## Films with (010) faces: work function and density of states near the Fermi level

Here we compare 18 films with (010) faces. For each one the table gives the work function and density of states near the Fermi level. The values come from r2SCAN+rVV10 calculations in VASP. The geometries are those relaxed with PBEsol, not with the method used for the values.

```
crystal          crystal structure                    film  work function (eV)  DOS within 0.2 eV of the Fermi level (states/eV per atom)
TiNi(010)                   P2_1/m                   8.0 Å                4.41                                                      0.983
WMo3Si8(010)                  Immm                  11.7 Å                4.65                                                      0.259
TaWMo2Si8(010)                Cmm2                  11.8 Å                4.55                                                      0.336
TiGe2(010)                    Fddd                  10.7 Å                4.73                                                      0.464
ZrTiN2(010)                   Pmmn                   8.8 Å                2.34                                                      0.406
ZrHf2Ti2N5(010)               Imm2                   8.8 Å                2.22                                                      0.455
Cu3Pt(010)                    C2/m                   8.1 Å                4.66                                                      0.298
TiAl5AgW2(010)                Fmm2                   6.7 Å                4.44                                                      0.787
ScVB2(010)                  P2_1/m                   4.6 Å                3.74                                                      0.549
W6C5(010)                     C2/m                   9.1 Å                4.77                                                      0.435
VWSi4(010)                    Cmmm                  15.6 Å                4.49                                                      0.500
HfTiSi2(010)                     –  8 Å, Hf at the surface                3.62                                                      0.640
HfTiN(010)                    Cmmm                   7.5 Å                3.65                                                      0.813
VW2CN2(010)                   Amm2                   4.3 Å                4.40                                                      0.696
HfTiGe2(010)                  Amm2                   3.8 Å                4.23                                                      0.994
AgW3(010)                     Cmmm                   8.8 Å                4.87                                                      0.779
Ta3Mo2(010)                   Fmmm                   9.2 Å                4.88                                                      0.886
VW2Si6(010)                   Immm                  15.6 Å                4.55                                                      0.514
```

We find no clear link between the work function and the density of states near the Fermi level in these crystals. The density of states near the Fermi level ranges from 0.259 states/eV per atom for WMo3Si8(010) to 0.994 states/eV per atom for HfTiGe2(010). Group the crystals. Those that contain silicon (5 of them) average 0.450 states/eV per atom in density of states near the Fermi level. The remaining ones average 0.657 states/eV per atom.